This report covers 14 crystals of space group I4_1/amd. For each of them I calculated the band gap, elastic constant C13 and elastic constant C11 with PBEsol in VASP 6.6.1, and the table gives the values.

| crystal | band gap (eV) | C13 (GPa) | C11 (GPa) |
|---|---|---|---|
| AuBr | 1.651 | 14 | 20.30 |
| CaMoO4 | 3.746 | 47 | 146.61 |
| TiAl | 0.000 | 53 | 163.02 |
| Si2Ge | 0.351 | 56 | 173.01 |
| BaCu2O2 | 1.293 | 68 | 106.26 |
| NbBiO4 | 2.706 | 86 | 205.97 |
| LuAsO4 | 3.658 | 100 | 257.96 |
| MgZnO2 | 1.854 | 128 | 275.55 |
| ZnCdO2 | 0.000 | 132 | 219.11 |
| ZrO2 | 3.890 | 143 | 332.70 |
| TiO2 | 2.063 | 149 | 357.95 |
| HfO2 | 4.390 | 149 | 380.14 |
| ZrSiO4 | 4.693 | 150 | 406.25 |
| WB | 0.000 | 244 | 591.51 |

I find the highest elastic constant C13 for WB, at 244 GPa, and the lowest elastic constant C13 for AuBr, at 14 GPa. Broadly, a crystal with a higher elastic constant C13 also has a higher elastic constant C11 in these results. The trend does not hold for BaCu2O2 and TiAl. Although the elastic constant C13 of BaCu2O2 is higher (68 GPa compared with 53 GPa), its elastic constant C11 of 106.26 GPa is lower than the 163.02 GPa of TiAl.